This table holds densities for 12 crystals that contain aluminium. The values come from SCAN calculations in GPAW 26.7.0. The mean atomic mass is not a calculated result but follows from the formula.

| crystal | structure | mean atomic mass (u) | density (g/cm³) |
|---|---|---|---|
| GaAlN2 | P-4m2 | 31 | 4.7 |
| TiAl3 | Pmmm | 32 | 3.3 |
| Al3AsP2 | P3m1 | 36 | 2.8 |
| YAl3 | Cu3Au type | 42 | 3.7 |
| Al2Ga2AsP3 | Amm2 | 45 | 3.6 |
| Al3Rh | Cu3Au type | 46 | 5.4 |
| Al2CoRu | I4/mmm | 53 | 7.3 |
| AlGa3SbP3 | P3m1 | 56 | 4.2 |
| Al2Au | antifluorite | 84 | 7.8 |
| Al2BiAs | P-4m2 | 84 | 5.2 |
| AlCuHg2Se4 | I-4 | 101 | 6.7 |
| AlInAu | half-Heusler | 113 | 9.2 |

The density tends to be higher where the mean atomic mass is higher. Al2Ga2AsP3 runs against this: its mean atomic mass is higher than that of GaAlN2 (45 u against 31 u), but its density is lower (3.6 g/cm³ against 4.7 g/cm³). The volume per atom of Al2Ga2AsP3, 21.037 Å³, exceeds that of GaAlN2, 11.046 Å³, by enough to outweigh the heavier atoms of Al2Ga2AsP3. This is why Al2Ga2AsP3 is the less dense of the two. The 3 crystals that contain phosphorus have a mean density of 3.5 g/cm³, the others one of 5.9 g/cm³. The highest density belongs to AlInAu, the lowest to Al3AsP2.